This table collects LAK results for the band gap and mean nearest-neighbour distance of 9 crystals that contain indium. I performed the calculations with VASP 6.6.1.

| crystal | structure | band gap (eV) | mean nearest-neighbour distance (Å) |
|---|---|---|---|
| AlInBi2 | P-4m2 | 0.0 | 2.8730 |
| In2Pd3 | R-3m | 0.0 | 2.7769 |
| In2AsP | Cm | 0.8 | 2.6191 |
| AlIn3As4 | P-43m | 0.8 | 2.5778 |
| Al3InAs4 | P-43m | 2.1 | 2.5157 |
| InC | wurtzite | 0.0 | 2.2380 |
| InAlN2 | P-6m2 | 1.4 | 2.0712 |
| Al2GaInO6 | R3 | 4.1 | 1.9298 |
| InB2N3 | Cm | 2.9 | 1.5704 |

I find the largest mean nearest-neighbour distance for AlInBi2 and the smallest for InB2N3, at 2.8730 Å and 1.5704 Å respectively. Crystals with a larger band gap tend to have a smaller mean nearest-neighbour distance. Compare In2AsP and InC. The band gap of In2AsP is larger (0.8 eV against 0.0 eV), but its mean nearest-neighbour distance is larger (2.6191 Å against 2.2380 Å), contrary to the tendency.